# Crystals that contain fluorine: calculated Young's modulus and minimum direct gap

The table lists the Young's modulus and minimum direct gap of 6 crystals that contain fluorine, calculated with PW91 in SIESTA 5.4.2. The column with the mean atomic mass follows from the formula alone.

| crystal | structure | Young's modulus (GPa) | mean atomic mass (u) | minimum direct gap (eV) |
|---|---|---|---|---|
| LiZnAlF6 | P312 | 107 | 24 | 5.97 |
| ScH2F | P4/mmm | 71 | 16 | 2.22 |
| Cs2NaInF6 | Fm-3m | 53 | 52 | 5.17 |
| KF | rock salt | 45 | 29 | 6.05 |
| RbF | rock salt | 44 | 52 | 5.65 |
| CsF | rock salt | 30 | 76 | 5.70 |

The Young's modulus and the mean atomic mass tend to run in opposite directions: a higher Young's modulus usually comes with a lower mean atomic mass. LiZnAlF6 and ScH2F run against this tendency. The Young's modulus is 107 GPa for LiZnAlF6 and 71 GPa for ScH2F, but the mean atomic mass of LiZnAlF6, 24 u, is higher than that of ScH2F, 16 u. In this set, CsF has the lowest Young's modulus, 30 GPa, and LiZnAlF6 the highest, 107 GPa. The Young's modulus decreases steadily down the group in the series KF 45 GPa, RbF 44 GPa, CsF 30 GPa.